### Calculated minimum direct gaps of crystals that contain oxygen

We calculated the minimum direct gaps of 18 crystals that contain oxygen with HSE06 as implemented in VASP, and the values are collected in the table. Prior to these calculations, the structures were relaxed with r2SCAN. The values of mean atomic mass were taken from the formulas and were not part of the computed results.

\begin{tabular}{lrrr}
\hline
crystal & structure & mean atomic mass (u) & minimum direct gap (eV) \\
\hline
LaLuO3 & R-3c & 72 & 5.668 \\
HfO2 & rutile & 70 & 5.552 \\
LuTaO4 & Cmmm & 70 & 4.245 \\
Hf3TiO8 & P-4m2 & 59 & 3.811 \\
Sr2ZrPbO6 & Fm-3m & 57 & 4.248 \\
Na2Ta4O11 & R-3c & 56 & 5.100 \\
GaPbBO4 & Pnma & 50 & 4.488 \\
Cu2O & Pn-3m & 48 & 2.059 \\
NbO2 & I4\_1/a & 42 & 1.588 \\
ZrTiGe2O6 & P4/mmm & 38 & 2.674 \\
NaScSe2O6 & Pnma & 32 & 5.408 \\
SrSc2TiO6 & R32 & 32 & 3.616 \\
NbAlO4 & P-4m2 & 31 & 3.624 \\
Sc3GaO6 & R3 & 30 & 6.275 \\
SrTiAl2O6 & I-42m & 29 & 3.080 \\
Si3SnO8 & Pmmm & 28 & 5.148 \\
SrAl2B2O7 & R32 & 23 & 6.414 \\
Si3CO8 & C2/m & 19 & 4.923 \\
\hline
\end{tabular}

With 6.414 eV, SrAl2B2O7 showed the largest minimum direct gap of all entries. At the other end, the minimum direct gap of NbO2 was 1.588 eV. No clear relation between the mean atomic mass and the minimum direct gap was found in this table. Averaged over the 4 crystals that contain titanium, the minimum direct gap was 3.295 eV, whereas the average over the rest was 4.624 eV.